For each of 7 point defects in crystals that contain tantalum, the outward shift of the neighbours and defect formation energy were calculated with MACE-MPA-0 using MACE and are given in the table below.

```
crystal     crystal structure                                                       defect  mean outward shift of neighbours (Å)  defect formation energy (eV)
Sr2CaTa3O9             P4/mmm                          Ca-on-Sr antisite, cell of 30 atoms                                  0.00                           0.3
TaAl10Cu                  R-3  Al vacancy (next to 10 Al, 1 Cu and 1 Ta), cell of 35 atoms                                 −0.05                           0.9
TaW2N3                  P-6m2                    N vacancy (next to 6 W), cell of 23 atoms                                 −0.08                           1.2
TaCo3              Cu3Au type                                 Co vacancy, cell of 31 atoms                                 −0.01                           2.0
Ta5Si3                 I4/mcm                  Si vacancy (10-fold site), cell of 31 atoms                                  0.00                           4.2
Ta2C                CdI2 type                                 Ta vacancy, cell of 26 atoms                                  0.06                           4.4
TaInO4                   P2/c                   O vacancy (next to 1 Ta), cell of 23 atoms                                  0.30                           5.1
```

The extremes of outward shift of the neighbours are 0.30 Å for the O vacancy in TaInO4 and −0.08 Å for the N vacancy in TaW2N3. Sorting by outward shift of the neighbours shows a tendency: a larger outward shift of the neighbours is usually paired with a higher defect formation energy. One exception is the Ca-on-Sr antisite in Sr2CaTa3O9 against the N vacancy in TaW2N3: the Ca-on-Sr antisite in Sr2CaTa3O9 has the larger outward shift of the neighbours (0.00 Å against −0.08 Å), yet its defect formation energy is lower (0.3 eV against 1.2 eV). The defects are neutral. Their energies are for atoms exchanged with the pure elements.